Each row of the table is one of 6 antimony-doped crystals that contain tin, and the columns give the change in volume per atom, density of states near the Fermi level and distance to the site's neighbours. These numbers were not measured but calculated, with optB88-vdW in CP2K.

```
crystal,crystal structure,defect,change in volume (%),DOS within 0.4 eV of the Fermi level (states/eV per atom),mean distance to neighbours (Å)
PtSnSe4,P-3m1,"Sb-doped, cell of 24 atoms",-0.072,0.26,2.831
TiPt2SnSe8,P3m1,"Sb-doped, cell of 48 atoms",0.181,0.31,2.795
Si2GeSn,P3m1,"Sb-doped, cell of 32 atoms",0.431,0.13,2.718
HfTiSn2S8,Cm,"Sb-doped, cell of 24 atoms",0.516,0.17,2.642
ReSnS4,P-6m2,"Sb-doped, cell of 24 atoms",1.773,0.36,2.831
GeSn,P3m1,"Sb-doped, cell of 24 atoms",2.538,0.19,2.812
```

The crystal with the highest density of states near the Fermi level is Sb-doped ReSnS4 (0.36 states/eV per atom), and the one with the lowest density of states near the Fermi level is Sb-doped Si2GeSn (0.13 states/eV per atom). Comparing any two crystals in the table, the one with the higher density of states near the Fermi level will usually have the larger distance to the site's neighbours too. This is a general pattern rather than a rule without exceptions. Sb-doped TiPt2SnSe8 does not follow this pattern. Its density of states near the Fermi level of 0.31 states/eV per atom is higher than the 0.26 states/eV per atom of Sb-doped PtSnSe4, yet its distance to the site's neighbours, 2.795 Å, is smaller than that of Sb-doped PtSnSe4 (2.831 Å).